Crystals that contain magnesium and their calculated volume per atom and band gap

For this part of the work we calculated the volume per atom and band gap of 13 crystals that contain magnesium, using PBEsol as implemented in VASP, and the results are collected in the table below. The mean atomic mass depends only on the formula, so it is not an outcome of the calculations.

```
crystal,volume per atom (Å³),mean atomic mass (u),band gap (eV)
MgPb (Pmma),25.2,115.75,0.00
Ba2Mg4Pb3Sb (P-4m2),29.6,111.52,0.00
MgCd2Te3 (Imm2),33.9,105.32,1.19
MgPb2Se2S (P3m1),24.7,104.78,0.24
Mg7HgTe8 (Pm),33.5,86.97,1.34
MgIn2 (Cmmm),23.9,84.65,0.00
Lu2MgS4 (spinel),22.9,71.78,1.84
Mg6Te4SeS (Cm),23.4,63.94,0.40
LaMg2Ni9 (R-3m),13.2,59.65,0.00
MgTiBi2O6 (R-3),12.2,58.61,2.47
MgSnSeC (I2_12_12_1),20.7,58.50,0.32
MgTa2O6 (Cmmm),11.5,53.58,2.49
MgSeO (R3m),16.2,39.76,0.00
```

Among these crystals, MgCd2Te3 has the largest volume per atom, at 33.9 Å³, while MgTa2O6 has the smallest, at 11.5 Å³. Looking across the table, the mean atomic mass and the volume per atom mostly move together, so that a higher mean atomic mass usually comes with a larger volume per atom. Against this trend, MgPb combines a higher mean atomic mass than MgCd2Te3 (115.75 u versus 105.32 u) with a volume per atom that is smaller (25.2 Å³ versus 33.9 Å³). If we group together the 3 crystals that contain oxygen, their mean volume per atom comes to 13.3 Å³, while the other crystals average 25.1 Å³.